So what we're looking at is density and mean nearest-neighbour distance for 13 crystals of three elements, all calculated with PBE in GPAW.

| crystal | structure | density (g/cm³) | mean nearest-neighbour distance (Å) |
|---|---|---|---|
| Sn2SbCl | R-3m | 5.378 | 3.096 |
| TlCdAg2 | Pmm2 | 10.417 | 2.999 |
| Tl3PBr6 | Fm-3m | 5.182 | 2.912 |
| AuPdSn2 | P-3m1 | 10.206 | 2.799 |
| V2WMo | Heusler | 10.858 | 2.666 |
| Mg4TeSe3 | P3m1 | 3.343 | 2.620 |
| TaNbSe3 | P2_1/m | 8.270 | 2.585 |
| Ti2Si3Ge | C222 | 4.760 | 2.569 |
| SiGe2Sn | Imm2 | 4.708 | 2.499 |
| ScInO3 | R32 | 5.500 | 2.113 |
| Si5SnC2 | P-42m | 3.642 | 2.113 |
| CdCoO2 | R3m | 5.963 | 2.019 |
| HfSiO4 | I4_1md | 7.093 | 1.827 |

The density spans from 3.343 g/cm³ for Mg4TeSe3 up to 10.858 g/cm³ for V2WMo. So here the density doesn't follow the mean nearest-neighbour distance in any obvious way. If you look at Mg4TeSe3 and TaNbSe3, the mean nearest-neighbour distance is close, 2.620 Å versus 2.585 Å, but the density is 3.343 g/cm³ versus 8.270 g/cm³, which is a clear difference.